The table lists the formation energy, density and volume per atom of 8 crystals that contain boron. All values were calculated with PBE+D3 in SIESTA 5.4.2.

```
crystal   structure  formation energy (eV/atom)  density (g/cm³)  volume per atom (Å³)
AlBPN         P-6m2                     -0.5092             2.23                 15.40
Al7BP8          R3m                     -0.5124             2.36                 19.72
B2PN           Amm2                     -0.4620             2.57                 10.74
B2PN             Cm                     -0.5166             2.82                  9.80
Al2BAsP2      I-4m2                     -0.2945             3.05                 18.32
AlBAsN        P-6m2                     -0.2301             3.17                 16.59
AlBSbN        P-6m2                      0.3069             3.69                 19.55
In3BP4        P-43m                     -0.1100             4.54                 21.91
```

The density and the formation energy tend to rise together. Some crystals do not follow this. Compare B2PN (Cm) with AlBPN. The density of B2PN (Cm) is higher, at 2.82 g/cm³ versus 2.23 g/cm³. Its formation energy, at -0.5166 eV/atom versus -0.5092 eV/atom, is lower all the same. The formation energy ranges from -0.5166 eV/atom for B2PN (Cm) to 0.3069 eV/atom for AlBSbN. In the series AlBPN -0.5092 eV/atom, AlBAsN -0.2301 eV/atom, AlBSbN 0.3069 eV/atom, one element moves down its group of the periodic table. The formation energy rises at each step.